A table of ionisation energy and electron affinity for single layers

For this part of the report we calculated the ionisation energy and electron affinity of 8 single layers using RPBE in Quantum ESPRESSO, and the results are collected in the table. All crystal structures come from an earlier relaxation with PBE.

| crystal | ionisation energy (eV) | electron affinity (eV) |
|---|---|---|
| Sb2S3 | 5.424 | 4.1 |
| Sb4Se3S3 | 5.197 | 4.2 |
| Sb2Te2Se | 4.938 | 4.2 |
| Bi2Te2Se | 5.405 | 4.5 |
| Sc2Te2Se | 5.204 | 4.8 |
| Bi2Sb2Te2SeS3 | 5.278 | 4.8 |
| ScIn3Bi2Sb2Te12 | 5.190 | 4.9 |
| ZrHfSe2S2 | 5.743 | 5.1 |

We looked for a link between the ionisation energy and the electron affinity, but in this table there is no clear one. On average, the ionisation energy is 5.203 eV for the 5 crystals that contain tellurium and 5.455 eV for the rest.